Distance to the site's neighbours, density of states near the Fermi level, change in volume per atom and substitution energy of aluminium-doped crystals

The table lists the distance to the site's neighbours, density of states near the Fermi level, change in volume per atom and substitution energy of 7 aluminium-doped crystals. All values were calculated with HSE06 in the unnamed code.

<table>
<tr><th>crystal</th><th>crystal structure</th><th>defect</th><th>mean distance to neighbours (Å)</th><th>DOS within 0.4 eV of the Fermi level (states/eV per atom)</th><th>change in volume (%)</th><th>substitution energy (eV)</th></tr>
<tr><td>HfB2</td><td>P6/mmm</td><td>Al-doped, cell of 54 atoms</td><td>1.99</td><td>0.1</td><td>2.101</td><td>3.847</td></tr>
<tr><td>Ru2B3</td><td>P6_3/mmc</td><td>Al-doped, cell of 40 atoms</td><td>2.31</td><td>0.2</td><td>2.435</td><td>1.487</td></tr>
<tr><td>SrGa2Au2</td><td>Cmme</td><td>Al-doped, cell of 30 atoms</td><td>2.59</td><td>0.3</td><td>−0.369</td><td>−0.205</td></tr>
<tr><td>Hf2Ge</td><td>I4/mcm</td><td>Al-doped, cell of 24 atoms</td><td>2.80</td><td>0.3</td><td>0.641</td><td>1.067</td></tr>
<tr><td>Ti</td><td>hcp</td><td>Al-doped, cell of 36 atoms</td><td>2.87</td><td>0.7</td><td>−0.448</td><td>−0.938</td></tr>
<tr><td>Sb</td><td>R-3m</td><td>Al-doped, cell of 32 atoms</td><td>3.03</td><td>0.2</td><td>−0.981</td><td>0.229</td></tr>
<tr><td>Ba5Ga5Sn</td><td>P-6m2</td><td>Al-doped, cell of 44 atoms</td><td>3.53</td><td>0.4</td><td>0.185</td><td>1.901</td></tr>
</table>

The change in volume per atom and the distance to the site's neighbours tend to move in opposite directions. A larger change in volume per atom usually comes with a smaller distance to the site's neighbours. Compare Al-doped Ba5Ga5Sn and Al-doped Ti. The change in volume per atom of Al-doped Ba5Ga5Sn is larger: 0.185 % against −0.448 %. But its distance to the site's neighbours is larger: 3.53 Å against 2.87 Å.

The defects have no charge, and the pure elements serve as the source and sink of atoms.